Computed values for crystals that contain zirconium: minimum direct gap, density and effective electron mass

Calculations with r2SCAN in VASP gave the minimum direct gap, density and effective electron mass of 12 crystals that contain zirconium. The table below shows the results.

\begin{tabular}{lrrr}
\hline
crystal & minimum direct gap (eV) & density (g/cm³) & electron mass (mₑ) \\
\hline
ZrHf2SiO8 (P-42m) & 4.423 & 8.0 & 2.149 \\
BaSrZr2O6 (Imm2) & 4.088 & 5.8 & 0.664 \\
Ba3Zr2HfO9 (Cmmm) & 4.048 & 6.9 & 0.517 \\
KLaZr2O6 (Pmm2) & 4.001 & 5.3 & 0.710 \\
BaSrZr2O6 (Fm-3m) & 3.791 & 5.7 & 0.514 \\
ZrTiGe2O8 (P2) & 3.235 & 4.9 & 1.794 \\
ZrGe3O8 (P-4m2) & 2.109 & 5.9 & 0.271 \\
LiZrAlPd (F-43m) & 1.267 & 6.0 & 1.060 \\
ZrHfSe4 (P2\_1/m) & 1.012 & 6.9 & 0.384 \\
ZrPbN2 (P4/nmm) & 0.993 & 8.2 & 0.242 \\
ZrHfSn2S8 (C2/m) & 0.748 & 4.5 & 0.254 \\
ZrSi2C3 (P3m1) & 0.341 & 4.1 & 0.467 \\
\hline
\end{tabular}

Of the crystals in the table, ZrHf2SiO8 has the largest effective electron mass, at 2.149 mₑ. ZrPbN2 has the smallest, at 0.242 mₑ. Most crystals with a larger effective electron mass also show a larger minimum direct gap.

Compare ZrTiGe2O8 and BaSrZr2O6 (Imm2). The effective electron mass is 1.794 mₑ for ZrTiGe2O8 and 0.664 mₑ for BaSrZr2O6 (Imm2). The minimum direct gap is 3.235 eV for ZrTiGe2O8 and 4.088 eV for BaSrZr2O6 (Imm2). So ZrTiGe2O8 has the larger effective electron mass but the smaller minimum direct gap. LiZrAlPd and Ba3Zr2HfO9 likewise depart from the pattern. Although LiZrAlPd has a larger effective electron mass (1.060 mₑ versus 0.517 mₑ), its minimum direct gap is smaller (1.267 eV versus 4.048 eV). Some of these crystals exist only on paper. Calculations of this kind do not show which of them can be made.